Computed formation energy, mean nearest-neighbour distance and density for crystals that contain vanadium

We calculated the formation energy, mean nearest-neighbour distance and density of 13 crystals that contain vanadium with SevenNet-0 in SevenNet and list the results below. The mean atomic mass requires no calculation, since the formula alone fixes it.

| crystal | structure | mean atomic mass (u) | formation energy (eV/atom) | mean nearest-neighbour distance (Å) | density (g/cm³) |
|---|---|---|---|---|---|
| ZrTiVN3 | I4mm | 38.7 | -1.42 | 2.0800 | 6.182 |
| La2VFeS6 | Fm-3m | 57.7 | -1.28 | 2.4232 | 5.140 |
| Li2VFeS4 | C2/m | 31.1 | -0.89 | 2.3880 | 3.454 |
| VWN2 | Imm2 | 65.7 | -0.65 | 2.1015 | 11.382 |
| NbVAsP | Imm2 | 62.4 | -0.65 | 2.5019 | 6.387 |
| Ta2VC3 | C2/c | 74.8 | -0.55 | 2.1736 | 11.727 |
| TiVSi4 | F222 | 35.2 | -0.53 | 2.5264 | 4.332 |
| VMo2Si5Ge | Cm | 50.7 | -0.46 | 2.5755 | 6.141 |
| V2MnGa2Ni3 | Pn-3m | 59.0 | -0.29 | 2.5026 | 8.126 |
| V2CoRuSi2 | R-3m | 53.0 | -0.24 | 2.3787 | 6.039 |
| V4Co3Ni5Sn4 | P-43m | 71.8 | -0.14 | 2.6030 | 8.662 |
| V3Sb7 | Im-3m | 100.5 | -0.06 | 2.8290 | 7.440 |
| VMnSb2 | P-3m1 | 87.4 | -0.01 | 2.7383 | 7.115 |

- V3Sb7 has the largest mean nearest-neighbour distance in the table, at 2.8290 Å, and ZrTiVN3 the smallest, at 2.0800 Å.
- Ordered by formation energy, the crystals fall roughly into the same order of mean nearest-neighbour distance.
- One departure from this trend concerns Ta2VC3 and La2VFeS6. Although the formation energy of Ta2VC3 is higher (-0.55 eV/atom versus -1.28 eV/atom), its mean nearest-neighbour distance is smaller (2.1736 Å versus 2.4232 Å).